A table of point defects in crystals that contain rhodium with change in volume per atom, density of states near the Fermi level and distance to the site's neighbours

So we have 9 point defects in crystals that contain rhodium. For each, the table shows the change in volume per atom, density of states near the Fermi level and distance to the site's neighbours, calculated with PBE. The code was VASP 6.6.1.

```
crystal,crystal structure,defect,change in volume (%),DOS within 0.4 eV of the Fermi level (states/eV per atom),mean distance to neighbours (Å)
YRh2,cubic Laves,12.5% La,0.904,0.7,3.1981
Pt2Rh,CdI2 type,"25% Pd, +1.5% biaxial strain in the (0001) plane",0.401,1.7,2.7909
HfRh3,Cu3Au type,"Ti-doped, cell of 32 atoms",-0.821,0.9,2.7412
Rh2Ir,CdI2 type,"11.1% Ag, −1.6% biaxial strain in the (0001) plane",0.352,1.3,2.7320
CoRh,WC type,8.33% Pd,1.320,1.2,2.6812
Al6CoRh3Ru2,Pmmm,16.7% Fe,-0.619,0.4,2.5757
Al4CuRh,I422,"Mn-doped, cell of 24 atoms",-0.456,0.5,2.5431
AlRh,CsCl type,"Fe-doped, cell of 32 atoms",-0.843,0.3,2.5358
PtRhO4,Cmmm,"Bi-doped, cell of 24 atoms",4.343,0.6,2.1472
```

Put the density of states near the Fermi level next to the distance to the site's neighbours. Mostly, when one goes up, so does the other. Here's an exception. The density of states near the Fermi level of Rh2Ir with 11.1% Ag, 1.3 states/eV per atom, is higher than the 0.7 states/eV per atom of YRh2 with 12.5% La. Even so, the distance to the site's neighbours of Rh2Ir with 11.1% Ag is smaller: 2.7320 Å, where YRh2 with 12.5% La has 3.1981 Å. Average the density of states near the Fermi level over the 3 crystals that contain aluminium. You get 0.4 states/eV per atom. Over the rest, 1.1 states/eV per atom. For the density of states near the Fermi level, the two ends are Pt2Rh with 25% Pd at 1.7 states/eV per atom and Fe-doped AlRh at 0.3 states/eV per atom.